Crystals that contain oxygen: Debye temperature, longitudinal speed of sound and Poisson's ratio

Listed here are 9 crystals that contain oxygen with their Debye temperature, longitudinal speed of sound and Poisson's ratio, all calculated at the SevenNet-0 level using SevenNet.

| crystal | structure | elastic Debye temperature (K) | longitudinal speed of sound (km/s) | Poisson's ratio |
|---|---|---|---|---|
| ScInSi2O7 | C2 | 561.12 | 7.54 | 0.3213 |
| ZrHfSiGeO8 | Pmmm | 586.16 | 7.42 | 0.3050 |
| MgAl3GaCdO8 | R3m | 564.01 | 7.41 | 0.3333 |
| Sc2GaInO6 | Cm | 430.39 | 6.27 | 0.3465 |
| HfMoO4 | P2_1/c | 415.57 | 5.92 | 0.3442 |
| In2SiO5 | Pnma | 402.52 | 5.91 | 0.3419 |
| Li2NbVO6 | R3 | 331.06 | 5.31 | 0.4016 |
| HfWO4 | P4/mmm | 397.76 | 5.28 | 0.3327 |
| La2LuYO6 | Pm | 304.07 | 4.33 | 0.3103 |

The highest Debye temperature belongs to ZrHfSiGeO8 (586.16 K), the lowest Debye temperature to La2LuYO6 (304.07 K). On the whole, the Debye temperature is higher where the longitudinal speed of sound is higher. Not every pair fits. ScInSi2O7 has a longitudinal speed of sound of 7.54 km/s and ZrHfSiGeO8 one of 7.42 km/s, yet the Debye temperature of ScInSi2O7 (561.12 K) is lower than that of ZrHfSiGeO8 (586.16 K). Splitting the table, the 3 crystals that contain silicon give a mean Debye temperature of 516.60 K, the remainder 407.14 K.